# The gap between filled and empty levels and substitution energy of sulfur-doped crystals that contain selenium

The table lists the gap between filled and empty levels and substitution energy of 14 sulfur-doped crystals that contain selenium, calculated with r2SCAN in VASP 6.6.1.

| crystal | crystal structure | defect | gap between filled and empty levels (eV) | substitution energy (eV) |
|---|---|---|---|---|
| Cu3PSe4 | Pmn2_1 | S-doped, cell of 32 atoms | 0.401 | -0.249 |
| AlCuSe2 | I-42d | S-doped, cell of 32 atoms | 1.557 | -0.391 |
| K3BaSe2Cl | P4/mmm | S-doped, cell of 28 atoms | 0.000 | 2.381 |
| InCuSe2 | I-42d | S-doped, cell of 32 atoms | 0.066 | -0.141 |
| Zn4TeSe3 | P-43m | S-doped, cell of 32 atoms | 1.703 | -0.931 |
| Ba3SrH6Se12N2 | P-6 | S-doped, cell of 24 atoms | 0.325 | -0.265 |
| Cd2TeSe | P3m1 | S-doped, cell of 36 atoms | 0.557 | 0.043 |
| PbSe2 | I4/mcm | S-doped, cell of 24 atoms | 0.053 | 0.057 |
| Cd3TeSe2 | P3m1 | S-doped, cell of 54 atoms | 0.536 | 0.014 |
| MgSe | rock salt | S-doped, cell of 54 atoms | 2.459 | -0.349 |
| ZrSe2 | Pca2_1 | S-doped, cell of 24 atoms | 0.915 | -0.361 |
| Hg3Te2Se | I-4m2 | S-doped, cell of 30 atoms | 0.000 | 0.184 |
| HgSe | zinc blende | S-doped, cell of 54 atoms | 0.000 | 0.123 |
| CdSe | rock salt | S-doped, cell of 54 atoms | 0.019 | -0.079 |

- Crystals with a larger gap between filled and empty levels tend to have a lower substitution energy, though not without exception.
- An exception can be seen in S-doped Cd2TeSe and S-doped InCuSe2. With a gap between filled and empty levels of 0.557 eV against 0.066 eV, S-doped Cd2TeSe has the larger gap between filled and empty levels, and still its substitution energy is higher: 0.043 eV against -0.141 eV for S-doped InCuSe2.
- The tendency is broken once more by S-doped Cd3TeSe2 and S-doped Ba3SrH6Se12N2. For S-doped Cd3TeSe2 we find a gap between filled and empty levels of 0.536 eV, and for S-doped Ba3SrH6Se12N2 one of 0.325 eV, so S-doped Cd3TeSe2 has the larger gap between filled and empty levels. Its substitution energy, however, is 0.014 eV and therefore higher than the -0.265 eV found for S-doped Ba3SrH6Se12N2.

The energies are for neutral defects, where atoms are exchanged with the pure elements.